Below are 8 crystals that contain zirconium. We calculated their band gaps with WC, using SIESTA 5.4.2. The crystal structures were relaxed beforehand with another method, PBE. The mean atomic mass is taken from the formula. It is not a result of the calculations.

| crystal | mean atomic mass (u) | band gap (eV) |
|---|---|---|
| Zr2ZnInPd (Cmmm) | 93.81 | 0.0 |
| Zr2TiSe6 (Immm) | 78.24 | 0.0 |
| ZrHfCrN3 (I4mm) | 60.62 | 0.0 |
| ZrHfCo6B (P4mm) | 70.46 | 0.0 |
| ZrTiPb2O6 (P4/mmm) | 64.95 | 1.6 |
| ZrHfTi2O8 (C2/m) | 41.12 | 2.0 |
| ZrGeO4 (P2_1/m) | 37.98 | 3.5 |
| ZrHfSi2O8 (I-4m2) | 37.82 | 4.5 |

Take the 4 crystals that contain oxygen. On average, their band gap is 2.9 eV. The other crystals average 0.0 eV. Crystals with a larger band gap tend to have a lower mean atomic mass. The trend is not strict. For ZrTiPb2O6 the band gap is 1.6 eV, for ZrHfCrN3 it is 0.0 eV. So ZrTiPb2O6 has the larger band gap. But the mean atomic mass of ZrTiPb2O6 (64.95 u) is higher than that of ZrHfCrN3 (60.62 u).